For 9 crystals of space group Cm, the table gives band gaps. The values come from LDA calculations that I run in GPAW. Before these calculations, PBE+D3(BJ) serves to relax the crystal structures. The column with the mean atomic mass needs no calculation beyond the formula.

\begin{tabular}{lrr}
\hline
crystal & band gap (eV) & mean atomic mass (u) \\
\hline
ZrHf3Te4Se4 & 0.000 & 121.1 \\
Sc2Sb2Te3S3 & 0.550 & 81.2 \\
Sn2TeSe2S & 0.000 & 92.5 \\
BiSb3Te3Se3 & 0.146 & 119.4 \\
W3MoSe2S6 & 0.737 & 83.1 \\
Mo2SeS3 & 0.655 & 61.2 \\
Bi2Sb2Te4SeS & 0.242 & 128.3 \\
InBiSb2Te6 & 0.000 & 133.3 \\
VInN2Cl2 & 1.236 & 44.1 \\
\hline
\end{tabular}

As a rule, though not a strict one, a crystal with a higher mean atomic mass has a smaller band gap. Against this tendency, Bi2Sb2Te4SeS has a higher mean atomic mass than Sn2TeSe2S (128.3 u against 92.5 u) and yet a larger band gap (0.242 eV against 0.000 eV).